## Calculated maximum shift of a host atom, outward shift of the neighbours and maximum gap near the Fermi level for point defects in crystals that contain beryllium

10 point defects in crystals that contain beryllium with their maximum shift of a host atom, outward shift of the neighbours and maximum gap near the Fermi level, calculated with PBEsol in the unnamed code.

```
crystal      crystal structure                                             defect  max. shift of a host atom (Å)  mean outward shift of neighbours (Å)  max. gap near the Fermi level (eV)
BeCd3Se2S2                Cmm2                Cd-on-Be antisite, cell of 32 atoms                            0.4                                 0.349                               1.182
Zn3Be2SeS4                 R3m   Se-on-S antisite (site 2 of 4), cell of 40 atoms                            0.1                                 0.081                               2.092
KBe2BO3F2                  R32                        F vacancy, cell of 35 atoms                            0.1                                 0.078                               4.663
Be4CdSe2S3                 R3m   Se-on-S antisite (site 1 of 3), cell of 40 atoms                            0.1                                 0.077                               2.117
BeO                   P4_2/mnm                        O vacancy, cell of 31 atoms                            0.1                                -0.049                               4.492
BeTe                  wurtzite                       Be vacancy, cell of 47 atoms                            0.1                                -0.076                               1.973
Zn2BeTeSe2                P3m1                       Te vacancy, cell of 23 atoms                            1.4                                -0.129                               1.542
ZnBe2Cd3Te6                 P1  Zn-on-Cd antisite (site 1 of 3), cell of 36 atoms                            0.2                                -0.136                               1.366
BeSnAs2                  I-42d                       Be vacancy, cell of 31 atoms                            0.2                                -0.163                               0.320
Zn5Be2Se3S4                R3m         Zn vacancy (site 4 of 5), cell of 55 atoms                            0.2                                -0.187                               1.863
```

On the whole, the larger the maximum shift of a host atom, the smaller the maximum gap near the Fermi level. Against the trend, the Te vacancy in Zn2BeTeSe2 has a larger maximum shift of a host atom than the Be vacancy in BeSnAs2, 1.4 Å against 0.2 Å, while its maximum gap near the Fermi level of 1.542 eV is larger than the 0.320 eV of the Be vacancy in BeSnAs2. The F vacancy in KBe2BO3F2 has the largest maximum gap near the Fermi level (4.663 eV), and the Be vacancy in BeSnAs2 has the smallest maximum gap near the Fermi level (0.320 eV).